Calculations with PBEsol in Quantum ESPRESSO 7.5 give the refractive index and Poisson's ratio of the 9 crystals that contain tin listed here.

```
crystal	structure	long-wavelength refractive index	Poisson's ratio
Mg2SiSnN4	I-4	2.29	0.284
GeSnS4	I-4	2.46	0.250
CsRbSnCl6	F-43m	1.72	0.263
HfSnS4	I-4	2.40	0.253
SnO2	I-42d	1.74	0.317
CsKSnF6	P3m1	1.49	0.353
SnPb3F8	Pm-3m	1.87	0.361
Ba2ZrSnO6	Fm-3m	2.16	0.250
Ge5SnC6	P31m	2.87	0.188
```

As a rule, a higher refractive index goes with a lower Poisson's ratio, though the pattern is not strict. SnPb3F8 and CsRbSnCl6 go against this tendency. The refractive index of SnPb3F8 is higher (1.87 against 1.72), while its Poisson's ratio is higher: 0.361 against 0.263. The Poisson's ratio ranges from 0.188 for Ge5SnC6 to 0.361 for SnPb3F8.